In the table, 8 crystals that contain titanium are given with their electron–phonon coupling constant, Fermi velocity and volume per atom, which were obtained from r2SCAN calculations in the unnamed plane-wave code.

```
crystal   structure  electron–phonon coupling λ  mean Fermi velocity (×10⁵ m/s)  volume per atom (Å³)
TiNi3    Cu3Au type                        0.08                             2.2                 11.39
Ti2GaN          R3m                        0.30                             3.7                 12.91
Ti2CuMo     Heusler                        0.34                             3.7                 14.87
TiTaC2          R3m                        0.42                             5.2                 13.55
TiMo3         Fm-3m                        0.44                             5.7                 15.56
TiNbAlW        P4mm                        0.48                             2.8                 16.47
TiTaW2       P4/mmm                        0.80                             4.9                 16.37
TiVGe2       P4/mmm                        0.88                             2.6                 16.40
```

Of all crystals in the table, TiNi3 has the lowest Fermi velocity (2.2 ×10⁵ m/s) and TiMo3 the highest (5.7 ×10⁵ m/s). No clear relation between Fermi velocity and electron–phonon coupling constant is seen in this table.